**Results for crystals that contain zirconium: mean nearest-neighbour distance, Debye temperature and bulk modulus**

We calculated mean nearest-neighbour distance, Debye temperature and bulk modulus for 7 crystals that contain zirconium. All values come from MACE-MPA-0+D3(BJ) calculations carried out in MACE.

| crystal | mean nearest-neighbour distance (Å) | elastic Debye temperature (K) | bulk modulus (GPa) |
|---|---|---|---|
| Y2ZrO5 (C2/c) | 2.14 | 457 | 142 |
| ZrSiGePbO8 (I-4) | 1.81 | 482 | 183 |
| KLaZr2O6 (Pmm2) | 2.19 | 494 | 142 |
| PbZrO3 (cubic perovskite) | 2.27 | 424 | 167 |
| ZrHf3O8 (R-3m) | 2.18 | 503 | 254 |
| Ba3Zr2SnO9 (P4/mmm) | 2.27 | 496 | 149 |
| BaSrZrTiO6 (F-43m) | 2.17 | 567 | 164 |

In this table, bulk modulus and mean nearest-neighbour distance show no clear relation to each other.